For 7 point defects in crystals that contain tin, the change in volume per atom, gap between filled and empty levels and maximum atomic spin moment listed here were calculated with r2SCAN+D3(BJ), using VASP 6.6.1.

```
crystal    crystal structure                      defect  change in volume (%)  gap between filled and empty levels (eV)  max. spin moment of an atom (μB)
TiSnS4                 P-3m1   V-doped, cell of 24 atoms                 −0.84                                      0.00                               1.2
Sn3Se4S2               P-3m1   P-doped, cell of 36 atoms                 −0.78                                      0.00                               0.3
SnSe2              CdI2 type                     11.1% V                 −2.84                                      0.00                               1.5
Sn2SeS3                   Cm                    5.56% As                 −0.57                                      0.11                               0.3
PtSnS4                  C2/m  As-doped, cell of 36 atoms                 −0.91                                      0.17                               0.2
PtSnSe2S2               P2/m  Nb-doped, cell of 24 atoms                  1.75                                      0.29                               0.7
Sn4SeS7                 P3m1   P-doped, cell of 36 atoms                 −0.37                                      0.61                               0.3
```

As a rule, the gap between filled and empty levels tends to be larger where the change in volume per atom is larger. Against this tendency, P-doped Sn3Se4S2 has a larger change in volume per atom than As-doped PtSnS4 (−0.78 % against −0.91 %) but a smaller gap between filled and empty levels (0.00 eV against 0.17 eV).